## Density and lattice parameter a for crystals of space group P-1 that contain tin

The table below lists the density and lattice parameter a of 15 crystals of space group P-1 that contain tin, calculated with MACE-MPA-0 in MACE. No calculation is needed for the mean atomic mass, which is determined by the formula.

| crystal | density (g/cm³) | a (Å) | mean atomic mass (u) |
|---|---|---|---|
| Hf2SiSnO8 | 8.361 | 4.9673 | 52.6 |
| HfSiGeSnO8 | 6.832 | 4.6108 | 43.8 |
| HfSi2SnO8 | 6.591 | 4.5762 | 40.1 |
| SiGeSn2O8 | 6.089 | 4.6507 | 38.8 |
| TiSiSn2O8 | 5.635 | 4.6874 | 36.8 |
| Y4Al2Si4SnPb | 5.414 | 5.5399 | 70.7 |
| Ti2GeSnO8 | 5.271 | 4.6620 | 34.6 |
| ZrTiSiSnO8 | 5.182 | 4.6761 | 34.5 |
| Ba3Sn2B6O16 | 4.596 | 5.2117 | 35.9 |
| Rb4SnO4 | 4.052 | 6.9316 | 58.3 |
| Li8WSnO8 | 3.858 | 5.7203 | 27.0 |
| Si4GeSn | 3.646 | 6.9754 | 50.6 |
| Li4SnO4 | 3.568 | 5.3020 | 23.4 |
| Na4SnO4 | 3.245 | 5.9690 | 30.5 |
| K4SnO4 | 2.955 | 6.6056 | 37.7 |

For lattice parameter a, the extremes are Si4GeSn with 6.9754 Å and HfSi2SnO8 with 4.5762 Å. Where the lattice parameter a is larger, the density is in most cases lower. Compared with SiGeSn2O8, Hf2SiSnO8 has the larger lattice parameter a (4.9673 Å against 4.6507 Å), but its density, 8.361 g/cm³, is higher than the 6.089 g/cm³ of SiGeSn2O8. A mean lattice parameter a of 4.6752 Å holds for the 3 crystals that contain titanium, against 5.5884 Å for all others.